Calculated density of states near the Fermi level and work function for films with (111) faces

Below are 14 films with (111) faces with their density of states near the Fermi level and work function, each calculated with LDA using Quantum ESPRESSO 7.5. Crystal structures come from a prior relaxation with PBEsol.

| crystal | crystal structure | film | DOS within 0.2 eV of the Fermi level (states/eV per atom) | work function (eV) |
|---|---|---|---|---|
| Pd(111) | fcc | 17.9 Å | 2.176 | 5.67 |
| La2MnGa6(111) | Fm-3m | 5.1 Å | 0.723 | 3.62 |
| Ta(111) | bcc | 10.4 Å | 1.098 | 4.12 |
| Rh(111) | – | 11 Å, Rh at the surface | 1.537 | 5.57 |
| LaMgPt2(111) | – | 9 Å, Pt at the surface | 0.662 | 4.26 |
| HfTaIr6(111) | – | 9 Å, Ta at the surface | 1.027 | 5.43 |
| Cu(111) | fcc | 10.3 Å | 0.314 | 5.21 |
| NiSi2(111) | fluorite | 9.3 Å | 0.332 | 4.70 |
| ZrHfIr6(111) | – | 9 Å, Zr at the surface | 1.095 | 5.09 |
| Sc9InCd2(111) | – | 8 Å, Cd at the surface | 1.722 | 3.95 |
| Sc3In(111) | – | 8 Å, In at the surface | 1.677 | 3.96 |
| La3Mg(111) | – | 9 Å, La at the surface | 1.349 | 3.25 |
| Al2Au(111) | antifluorite | 17.3 Å | 0.415 | 4.59 |
| In(111) | bcc | 10.7 Å | 0.532 | 4.05 |

Pd(111) has the highest density of states near the Fermi level in the table (2.176 states/eV per atom), and Cu(111) has the lowest (0.314 states/eV per atom). There is no evident relation between work function and density of states near the Fermi level in these data.